Consider the following 6 crystals of space group R-3m. Their electronic permittivity, mean nearest-neighbour distance and effective electron mass were calculated using VASP at the PBEsol level, and the results are given in the table. The mean atomic mass is simply worked out from the formula, and so stands apart from the calculated values.

```
crystal     electronic relative permittivity  mean atomic mass (u)  mean nearest-neighbour distance (Å)  electron mass (mₑ)
Y2ScInN4                               9.879                    49                                2.339               0.392
Zr3Sn3N8                               8.399                    53                                2.111               0.526
Si5GeN8                                5.554                    23                                1.819               0.332
NaYbS2                                 5.367                    65                                2.725               0.495
Mg3ZnGe2O8                             3.683                    29                                1.869               0.293
Ca3As2O8                               3.544                    31                                1.835               0.426
```

No crystal in the table exceeds the mean nearest-neighbour distance of NaYbS2, which is 2.725 Å, and none falls below that of Si5GeN8, which is 1.819 Å. The mean atomic mass and the mean nearest-neighbour distance broadly rise together: the crystals with a higher mean atomic mass are, for the most part, those with a larger mean nearest-neighbour distance. This does not hold for every pair. Although the mean atomic mass of Zr3Sn3N8 (53 u) is higher than that of Y2ScInN4 (49 u), the mean nearest-neighbour distance of Zr3Sn3N8 is smaller: 2.111 Å against 2.339 Å.